Films with (010) faces and their electron affinity and band gap

We consider here 9 films with (010) faces, whose electron affinity and band gap were computed with r2SCAN in VASP and are listed in the table that follows. The calculations start from structures that had been relaxed with PBE.

```
crystal           crystal structure             film  electron affinity (eV)  band gap (eV)
Sn2Sb2Se5(010)                   Cm           11.8 Å                   3.753          1.129
Al3AsP2(010)                   Imm2           17.8 Å                   4.417          1.318
GaCuSeS(010)                     Cc            7.8 Å                   3.967          1.429
SnPbTeS(010)                     Cm            4.4 Å                   3.389          1.504
Si2Ge(010)                     Imm2  5.9 Å, H-capped                   3.272          1.761
Zn2Hg3Te4Se(010)                 Cm            4.5 Å                   3.659          1.837
TiO2(010)                      Pbca           13.9 Å                   5.514          2.619
Mg2TeS(010)                      Cm           10.8 Å                   3.026          2.859
HfTiO4(010)                  P2_1/c            9.5 Å                   4.626          3.319
```

Knowing the electron affinity of a crystal in this set would tell one little about its band gap. A mean band gap of 1.465 eV is found for the 3 crystals that contain selenium, and one of 2.230 eV for the remaining crystals. The band gap ranges from 1.129 eV for Sn2Sb2Se5(010) to 3.319 eV for HfTiO4(010).